Lattice parameter b, lattice parameter c and band gap for a set of crystals of space group Immm that contain sulfur

The lattice parameter b, lattice parameter c and band gap of 9 crystals of space group Immm that contain sulfur are listed below. They were computed with SIESTA, using PBEsol.

| crystal | b (Å) | c (Å) | band gap (eV) |
|---|---|---|---|
| Rb2PtS2 | 7.156 | 9.736 | 1.10 |
| Sn3Se2S | 5.936 | 12.564 | 0.00 |
| K2PtS2 | 6.944 | 9.346 | 1.08 |
| Zn3Se2S | 5.184 | 11.024 | 0.00 |
| Na2PtS2 | 6.588 | 8.462 | 0.53 |
| Ge3Se2S | 5.547 | 11.754 | 0.00 |
| Pb3Se2S | 6.075 | 12.867 | 0.31 |
| Cs2PtS2 | 7.311 | 10.196 | 1.11 |
| Cd3Se2S | 5.550 | 11.774 | 0.00 |

In most cases, a larger lattice parameter b goes with a larger band gap. Band gaps calculated with PBEsol are usually smaller than measured ones.